Comparing ionisation energy, electron affinity and band gap in sheets that contain sulfur

Using PySCF with LDA, the ionisation energy, electron affinity and band gap were calculated for 15 sheets that contain sulfur. The table below shows what came out. The atomic positions and cell shapes come from an earlier relaxation with PBE+D3(BJ).

| crystal | form | ionisation energy (eV) | electron affinity (eV) | band gap (eV) |
|---|---|---|---|---|
| WS2 | parallel, S over S | 5.410 | 3.7 | 1.68 |
| P2S3 | 2 layers | 5.552 | 3.7 | 1.80 |
| GeS2 | single layer | 5.465 | 4.2 | 1.30 |
| As4Se3S3 | single layer | 5.248 | 4.5 | 0.78 |
| PtS2 | 3 layers | 5.330 | 4.8 | 0.50 |
| Mo2TeS3 | 2 layers | 5.910 | 4.9 | 0.99 |
| PdPtS4 | single layer | 6.236 | 5.1 | 1.14 |
| InS | turned 180°, S over a hollow | 6.220 | 5.1 | 1.12 |
| HfS3 | single layer | 6.234 | 5.3 | 0.97 |
| Bi4Te3S3 | single layer | 5.755 | 5.3 | 0.43 |
| Sn2SeS3 | 3 layers | 6.573 | 5.5 | 1.03 |
| ZrSeS | parallel, S over Zr | 5.955 | 5.6 | 0.36 |
| SnS2 | turned 180°, S over S | 6.916 | 5.6 | 1.31 |
| HfS2 | 5 layers | 6.509 | 5.7 | 0.86 |
| ZrS2 | single layer | 6.751 | 5.8 | 0.96 |

In this table, a higher ionisation energy mostly comes with a larger electron affinity. We should read this as a tendency, since not every pair of crystals follows it. We can see an exception when we compare P2S3 with PtS2. P2S3 has the higher ionisation energy (5.552 eV against 5.330 eV), and yet its electron affinity of 3.7 eV is smaller than the 4.8 eV of PtS2. A second exception appears when we compare PdPtS4 with ZrSeS. The ionisation energy of PdPtS4 is 6.236 eV, against 5.955 eV for ZrSeS, yet its electron affinity of 5.1 eV is smaller than the 5.6 eV of ZrSeS.